# Comparing band gaps across crystals of two elements

For 6 crystals of two elements, the band gaps were calculated with r2SCAN0. The calculations were done in VASP. The table shows the results. These calculations start from structures that had already been relaxed with r2SCAN+D3(BJ). The mean atomic mass depends only on the chemical formula. It is therefore not a calculated property.

\begin{tabular}{lrrr}
\hline
crystal & structure & band gap (eV) & mean atomic mass (u) \\
\hline
SnS2 & Ibam & 4.012 & 60.94 \\
Ga2S5 & C2/m & 2.967 & 42.82 \\
AsP5 & Cm & 1.496 & 38.30 \\
SiS2 & Ibam & 4.798 & 30.74 \\
GeS2 & Ibam & 3.953 & 45.58 \\
SbP5 & Cm & 1.423 & 46.10 \\
\hline
\end{tabular}

The largest band gap in the table belongs to SiS2 (4.798 eV). The smallest band gap belongs to SbP5 (1.423 eV). Knowing the mean atomic mass of a crystal in this table does not help much to guess its band gap. The crystals SiS2 4.798 eV, GeS2 3.953 eV, SnS2 4.012 eV differ in only one element. The band gap does not follow a simple trend down the group. GeS2 has a mean atomic mass of 45.58 u, and SbP5 has 46.10 u. These are nearly the same. Their values of band gap, 3.953 eV and 1.423 eV, are clearly different.